The table below lists the formation energy, density and volume per atom of 14 crystals that contain fluorine, calculated with SevenNet-0 in SevenNet 0.13.0. The mean atomic mass needs no calculation of this kind, since it follows from the formula of each crystal.

```
crystal               formation energy (eV/atom)  density (g/cm³)  volume per atom (Å³)  mean atomic mass (u)
LiAlF4 (R-3m)                            −3.0564             3.21                  9.47                 18.32
ScCN2F (Cmcm)                            −1.5605             3.17                 10.90                 20.80
CaTiO2F2 (R3m)                           −3.2413             3.79                 11.52                 26.32
NaHF2 (R-3m)                             −2.2500             2.09                 12.32                 15.50
SrMgF4 (Cmc2_1)                          −3.6917             3.73                 13.93                 31.32
MgIn2N2F2 (F-43m)                        −0.9085             5.06                 15.00                 45.71
AgSbF4 (R-3m)                            −1.8113             5.40                 15.66                 50.94
Sr2Ti2P2OF2 (I4/mmm)                     −2.4152             4.33                 16.49                 42.99
SrPb2F6 (P-3m1)                          −2.8867             6.47                 17.57                 68.45
KSrSiO3F (P-6m2)                         −2.6763             2.77                 18.98                 31.69
TiSnF6 (Fm-3m)                           −2.9494             2.92                 19.91                 35.07
CsNaPb2F6 (R3)                           −2.4742             5.48                 20.75                 68.43
CsPbF3 (I4/mcm)                          −2.5171             5.71                 23.11                 79.42
RbF (zinc blende)                        −2.5625             2.78                 31.20                 52.23
```

The lowest density belongs to NaHF2, at 2.09 g/cm³. The highest belongs to SrPb2F6, at 6.47 g/cm³. Looking down the columns, the crystals with the higher mean atomic mass usually also have the higher density. This does not hold for RbF and CaTiO2F2. Although RbF has a higher mean atomic mass, 52.23 u against 26.32 u, its density of 2.78 g/cm³ is lower than the 3.79 g/cm³ of CaTiO2F2. The larger volume per atom of RbF accounts for its lower density. It is 31.20 Å³, against 11.52 Å³ for CaTiO2F2, which more than makes up for the heavier atoms of RbF.